Computed formation energy, lattice parameter a and maximum atomic spin moment of crystals of space group P6_3cm

The table lists the formation energy, lattice parameter a and maximum atomic spin moment of 18 crystals of space group P6_3cm, all calculated with PBE+U in VASP 6.6.1.

```
crystal     formation energy (eV/atom)  a (Å)  max. spin moment of an atom (μB)
Gd2GaTc                          -0.18   8.02                               7.0
Gd2AlRu                          -0.36   7.85                               7.0
CrAg8O6                          -0.55   5.60                               1.9
VAg8O6                           -0.69   5.60                               0.0
VCu8O6                           -0.77   6.15                               1.8
Li5CrAg3O6                       -1.57   5.65                               2.0
Na8MnO6                          -1.61   6.34                               3.0
Na8CrO6                          -1.71   6.37                               2.0
Na2Li6CrO6                       -2.02   6.01                               2.0
Sc2V3InO9                        -2.81   5.89                               1.8
GdInO3                           -2.94   6.43                               6.8
La2YCr3O9                        -2.98   6.30                               2.9
ScMnO3                           -2.99   5.92                               3.8
La2LuCr3O9                       -3.00   6.27                               2.9
LuSc2Mn3O9                       -3.03   5.96                               3.8
YMnO3                            -3.07   6.22                               3.9
LuY2Mn3O9                        -3.08   6.16                               3.9
LuMnO3                           -3.12   6.08                               3.8
```

The maximum atomic spin moment and the lattice parameter a broadly go together: crystals whose maximum atomic spin moment is larger mostly have a larger lattice parameter a. ScMnO3 and Na8CrO6 do not fit the pattern. With 3.8 μB, ScMnO3 has a larger maximum atomic spin moment than Na8CrO6 with 2.0 μB, yet the lattice parameter a of ScMnO3 (5.92 Å) is smaller than that of Na8CrO6 (6.37 Å). A further exception is LuY2Mn3O9: its maximum atomic spin moment of 3.9 μB is larger than the 3.0 μB of Na8MnO6, yet its lattice parameter a of 6.16 Å is smaller than the 6.34 Å of Na8MnO6.